### Longitudinal speed of sound, Poisson's ratio and shear modulus of elemental crystals, calculated values

The table lists the longitudinal speed of sound, Poisson's ratio and shear modulus of 6 elemental crystals, calculated with TPSS in VASP.

| crystal | longitudinal speed of sound (km/s) | Poisson's ratio | shear modulus (GPa) |
|---|---|---|---|
| Cu (fcc) | 5.21 | 0.3352 | 60.90 |
| Ta (bcc) | 4.32 | 0.3353 | 77.32 |
| Pd (fcc) | 4.69 | 0.3778 | 51.08 |
| W (bcc) | 5.31 | 0.2843 | 161.97 |
| Ir (fcc) | 5.54 | 0.2367 | 235.45 |
| Al (fcc) | 6.92 | 0.3243 | 34.66 |

As a rule, though not without exception, the crystals with a higher Poisson's ratio show a lower longitudinal speed of sound. The tendency does not hold for Pd and Ta. Although Pd has a higher Poisson's ratio (0.3778, against 0.3353 for Ta), its longitudinal speed of sound of 4.69 km/s is higher than the 4.32 km/s of Ta. Of all entries, the longitudinal speed of sound is highest for Al, at 6.92 km/s, and lowest for Ta, at 4.32 km/s.